Crystals that contain caesium: minimum direct gaps

We calculated the minimum direct gaps of 17 crystals that contain caesium with HSE06@PBE. The calculations were run in GPAW 26.7.0. The results are in the table. Before these calculations, the structures had been relaxed with a different method, PBE. We did not calculate the mean atomic mass. It comes directly from the formula of each crystal.

| crystal | structure | minimum direct gap (eV) | mean atomic mass (u) |
|---|---|---|---|
| CsGeI3 | cubic perovskite | 1.2 | 117.25 |
| CsAu3AsCl | P3m1 | 1.3 | 139.03 |
| Cs2TlBiF6 | Fm-3m | 4.1 | 79.32 |
| Cs2GaAgCl6 | P-3m1 | 3.8 | 65.61 |
| Cs2HfI3Cl3 | R3m | 3.9 | 103.48 |
| Cs6InAs3 | P2_1/m | 1.2 | 113.70 |
| Cs2Se | Pnma | 2.7 | 114.93 |
| CsBaI2Cl | P4/mmm | 4.8 | 111.90 |
| CsHSO4 | P2_1/c | 7.2 | 32.85 |
| CsSrCl3 | P1 | 6.5 | 65.38 |
| Cs2BrCl | C2/m | 5.5 | 95.29 |
| Cs3SbAsBr9 | P3m1 | 2.7 | 93.90 |
| Cs4CdHgTe2 | R-3m | 2.4 | 137.48 |
| Cs3RbF4 | Cmmm | 7.2 | 70.02 |
| Cs5AuSb2 | R-3m | 1.7 | 138.13 |
| Cs4HfSnI12 | R-3m | 1.3 | 130.65 |
| CsCl | rock salt | 6.1 | 84.18 |

The minimum direct gap and the mean atomic mass tend to move in opposite directions. A crystal with a larger minimum direct gap usually has a lower mean atomic mass. An exception is Cs2BrCl. Its minimum direct gap is larger than that of Cs2GaAgCl6, at 5.5 eV against 3.8 eV. Its mean atomic mass is higher, though, at 95.29 u against 65.61 u.